# Density of states near the Fermi level and net spin moment per atom of crystals that contain cobalt

For this exercise we computed the density of states near the Fermi level and net spin moment per atom of 13 crystals that contain cobalt with LAK, using VASP 6.6.1, and collected the results in the following table.

| crystal | structure | DOS within 0.2 eV of the Fermi level (states/eV per atom) | net moment per atom (μB) |
|---|---|---|---|
| FeCo3 | Cu3Au type | 0.5 | 2.101 |
| Ba2CoMoO6 | Fm-3m | 0.5 | 0.300 |
| LiCo3C | Pm-3m | 0.3 | 1.025 |
| AlCo | P6/mmm | 0.5 | 0.800 |
| AlCoPt | half-Heusler | 1.2 | 0.749 |
| CoNi3 | Cu3Au type | 1.4 | 1.096 |
| NbCo2Pt | Heusler | 0.7 | 0.939 |
| CoRu3 | Pmm2 | 0.9 | 0.359 |
| GaCo3N | Pm-3m | 0.4 | 0.762 |
| GaCo | P6/mmm | 0.4 | 0.814 |
| Fe3Co2Pt | P4/mmm | 0.5 | 2.225 |
| CoNiSi | half-Heusler | 0.9 | 0.759 |
| Co2NiIr | P3m1 | 0.8 | 1.328 |

A plot of the density of states near the Fermi level against the net spin moment per atom would show the points scattered without a clear trend. The 3 crystals that contain nickel have a mean density of states near the Fermi level of 1.0 states/eV per atom, while the others average 0.6 states/eV per atom. Of all the crystals here, CoNi3 has the highest density of states near the Fermi level (1.4 states/eV per atom), while LiCo3C has the lowest (0.3 states/eV per atom). With net spin moments per atom of 0.762 μB and 0.759 μB, GaCo3N and CoNiSi are practically alike in this respect, but their densities of states near the Fermi level of 0.4 states/eV per atom and 0.9 states/eV per atom are clearly apart.